## Calculated maximum gap near the Fermi level and outward shift of the neighbours of point defects in crystals that contain sodium

Here we have 7 point defects in crystals that contain sodium. For each one the table gives the maximum gap near the Fermi level and outward shift of the neighbours. These are calculated values, from PBEsol runs in the unnamed plane-wave code.

```json
[
  {"crystal": "Na2MnCl4", "crystal structure": "Pbam", "defect": "Cl vacancy (4-fold site), cell of 27 atoms", "max. gap near the Fermi level (eV)": 1.22, "mean outward shift of neighbours (Å)": 0.6},
  {"crystal": "Na7Al3O8", "crystal structure": "P-1", "defect": "Na vacancy (site 4 of 7), cell of 35 atoms", "max. gap near the Fermi level (eV)": 2.99, "mean outward shift of neighbours (Å)": 0.2},
  {"crystal": "Na2PS3", "crystal structure": "C2/m", "defect": "Na vacancy (site 2 of 2), cell of 35 atoms", "max. gap near the Fermi level (eV)": 2.77, "mean outward shift of neighbours (Å)": 0.0},
  {"crystal": "Na2SrCdSb2", "crystal structure": "Pmc2_1", "defect": "Cd vacancy, cell of 23 atoms", "max. gap near the Fermi level (eV)": 0.29, "mean outward shift of neighbours (Å)": 0.0},
  {"crystal": "NaLiAl2Se4", "crystal structure": "C222_1", "defect": "Al vacancy (site 1 of 2), cell of 31 atoms", "max. gap near the Fermi level (eV)": 1.23, "mean outward shift of neighbours (Å)": -0.2},
  {"crystal": "NaCu7O4", "crystal structure": "C2/m", "defect": "O vacancy (4-fold site), cell of 23 atoms", "max. gap near the Fermi level (eV)": 0.94, "mean outward shift of neighbours (Å)": -0.3},
  {"crystal": "Na2WO4", "crystal structure": "spinel", "defect": "W vacancy, cell of 55 atoms", "max. gap near the Fermi level (eV)": 2.20, "mean outward shift of neighbours (Å)": -0.5}
]
```

Look at the maximum gap near the Fermi level and outward shift of the neighbours columns side by side. No clear trend appears in this set. Split the table in two. The 3 crystals that contain oxygen have a mean outward shift of the neighbours of −0.2 Å. The others have a mean of 0.1 Å.